The table below lists the Debye temperature and Young's modulus of 13 crystals of two elements, all calculated with PBE in VASP 6.6.1.

| crystal | structure | elastic Debye temperature (K) | Young's modulus (GPa) |
|---|---|---|---|
| SiC7 | P-43m | 1711 | 755.39 |
| HfIr3 | Cu3Au type | 370 | 397.35 |
| TaAs | NiAs type | 368 | 253.88 |
| TaSi | Cmmm | 375 | 227.28 |
| Si9C | I-4 | 688 | 178.24 |
| PrN | rock salt | 387 | 174.45 |
| IrSb3 | Im-3 | 290 | 149.89 |
| TiZn | R-3m | 356 | 111.02 |
| GeTe | R3m | 217 | 57.61 |
| GeO2 | P4_12_12 | 328 | 48.62 |
| KF | rock salt | 321 | 42.25 |
| CaCl2 | Pnnm | 258 | 30.80 |
| ZnPb | CsCl type | 73 | 10.47 |

Looking at Debye temperature and Young's modulus side by side, most crystals with a higher Debye temperature also show a higher Young's modulus. The trend does not hold for Si9C and HfIr3. Si9C has a higher Debye temperature than HfIr3 (688 K and 370 K). Its Young's modulus of 178.24 GPa is still lower than the 397.35 GPa of HfIr3. The mean Young's modulus is 386.97 GPa for the 3 crystals that contain silicon and 127.63 GPa for all the others. The highest Young's modulus in this set belongs to SiC7 (755.39 GPa). The lowest belongs to ZnPb (10.47 GPa).